# Calculated substitution energy and change in volume per atom of point defects in crystals that contain lanthanum

Below are 8 point defects in crystals that contain lanthanum. The substitution energy and change in volume per atom shown for them are PET-OMat-S results from UPET 0.3.1.

| crystal | crystal structure | defect | substitution energy (eV) | change in volume (%) |
|---|---|---|---|---|
| LaYO3 | R32 | Ba-doped, cell of 30 atoms | 4.0 | 3.29 |
| LaGaO3 | Imma | Ti-doped, cell of 30 atoms | 3.0 | −1.46 |
| LaSi2 | I4_1/amd | Hf-doped, cell of 30 atoms | 2.0 | −2.63 |
| LaPt5 | P6/mmm | Ba-doped, cell of 36 atoms | 1.8 | 0.74 |
| ThLaPt4Si4 | Cmmm | As-doped, cell of 30 atoms | 0.2 | 2.04 |
| LaMg3 | Fm-3m | Nd-doped, cell of 32 atoms | 0.0 | −0.36 |
| LaHg2 | P6/mmm | Sr-doped, −3% biaxial strain in the (0001) plane, cell of 36 atoms | 0.0 | 0.88 |
| LaCu2Si2 | I4/mmm | As-doped, cell of 25 atoms | −0.3 | 0.74 |

Ba-doped LaYO3 has the highest substitution energy here, 4.0 eV. As-doped LaCu2Si2 has the lowest, −0.3 eV. For these crystals, the change in volume per atom and the substitution energy show no clear link. Each defect is neutral. The energy is for atoms swapped with the pure elements.